## Crystals that contain molybdenum: Fermi velocity, mean nearest-neighbour distance and density

We calculated the Fermi velocity, mean nearest-neighbour distance and density of 12 crystals that contain molybdenum with vdW-DF-cx, using SIESTA, and the results are listed below. The mean atomic mass in the table is not a calculated result. It follows directly from the formula.

\begin{tabular}{lrrrrr}
\hline
crystal & structure & mean Fermi velocity (×10⁵ m/s) & mean atomic mass (u) & mean nearest-neighbour distance (Å) & density (g/cm³) \\
\hline
HfMoN2 & P-6m2 & 2.71 & 76 & 2.193 & 11.704 \\
CrMoN2 & Pmm2 & 3.56 & 44 & 2.083 & 8.101 \\
HfMoC2 & P-4m2 & 3.88 & 75 & 2.056 & 8.813 \\
MoSiC2 & P-4m2 & 4.04 & 37 & 1.951 & 5.172 \\
RuMo & P-3m1 & 4.43 & 99 & 2.671 & 11.225 \\
CoMo2 & Fmmm & 4.86 & 84 & 2.540 & 10.186 \\
RuMo & WC type & 5.08 & 99 & 2.719 & 11.306 \\
VMo & Cmmm & 5.29 & 73 & 2.614 & 8.540 \\
RuMo & R-3m & 5.55 & 99 & 2.738 & 11.263 \\
MoP & WC type & 6.23 & 63 & 2.455 & 7.316 \\
WMo2 & Fmmm & 7.31 & 125 & 2.723 & 13.298 \\
NbMo2 & Fmmm & 8.04 & 95 & 2.713 & 9.780 \\
\hline
\end{tabular}

- On the whole, a higher mean atomic mass goes with a higher density in this table. Expect some exceptions.
- Not every pair follows this. For RuMo (P-3m1) the mean atomic mass is 99 u and the density is 11.225 g/cm³. For HfMoN2 they are 76 u and 11.704 g/cm³. So the higher mean atomic mass here comes with the lower density.
- Although RuMo (P-3m1) has the heavier atoms, it is the less dense of the two. Its volume per atom of 14.6 Å³, against 10.7 Å³ for HfMoN2, more than makes up for the extra mass.
- Crystals that contain ruthenium (3 of them) have a mean density of 11.265 g/cm³, whereas the other crystals average 9.212 g/cm³.
- WMo2 comes out on top in density, at 13.298 g/cm³, while MoSiC2 sits at the bottom with 5.172 g/cm³.